### Refractive index and band gap calculated for crystals that contain sodium

I calculated the refractive index and band gap of 7 crystals that contain sodium with r2SCAN, using the unnamed code, and collected the results in the following table. All crystals had first been relaxed with PBEsol, and these structures were then used for the calculations. No calculation was needed for the mean atomic mass, as it was obtained from the formula of each crystal.

```
crystal,long-wavelength refractive index,mean atomic mass (u),band gap (eV)
NaAgCl2 (P4/mmm),1.879,50,1.9
NaLiAg2Cl4 (Pmm2),1.864,48,2.6
NaAgCl2 (Pmmm),1.833,50,2.5
NaAgCl2 (Pmmn),1.825,50,2.8
Na2Li2AgBr2Cl3 (Imm2),1.757,43,3.6
Na4AgBr2Cl3 (Immm),1.700,47,3.4
NaCl (rock salt),1.556,29,6.0
```

At the top end, the refractive index of NaAgCl2 (P4/mmm) was 1.879. At the bottom end was NaCl, with a refractive index of 1.556. When the crystals were compared, those with a higher refractive index mostly had a smaller band gap. An exception to this was NaLiAg2Cl4: its refractive index (1.864) was higher than that of NaAgCl2 (Pmmm) (1.833), but its band gap (2.6 eV) was larger than that of NaAgCl2 (Pmmm) (2.5 eV).